Results for crystals of space group C2/m: longitudinal speed of sound and shear modulus

The table lists the longitudinal speed of sound and shear modulus of 9 crystals of space group C2/m, calculated with PET-OMat-S in UPET.

```
crystal,longitudinal speed of sound (km/s),shear modulus (GPa)
Pb6SeS5,3.33,25
MgMnS2,6.04,36
TaPb2BiO6,4.19,39
CaZrC4,6.52,45
In2WMoAs2,4.06,50
Y2ScInN4,6.95,98
NbCr3C4,7.50,121
TaNbV2C4,7.75,177
TiTaWC3,6.79,178
```

The shear modulus ranges from 25 GPa for Pb6SeS5 to 178 GPa for TiTaWC3. Where the longitudinal speed of sound is higher, the shear modulus is mostly higher too. Counter to this tendency, the shear modulus of MgMnS2 (36 GPa) is lower than that of In2WMoAs2 (50 GPa), even though the longitudinal speed of sound of MgMnS2 is higher (6.04 km/s vs 4.06 km/s). The comparison of NbCr3C4 with TiTaWC3 gives another counterexample. Although NbCr3C4 has the higher longitudinal speed of sound of the two (7.50 km/s against 6.79 km/s), its shear modulus is lower than that of TiTaWC3, at 121 GPa against 178 GPa. For the 4 crystals that contain carbon, the mean shear modulus comes to 130 GPa. The remaining crystals average 50 GPa.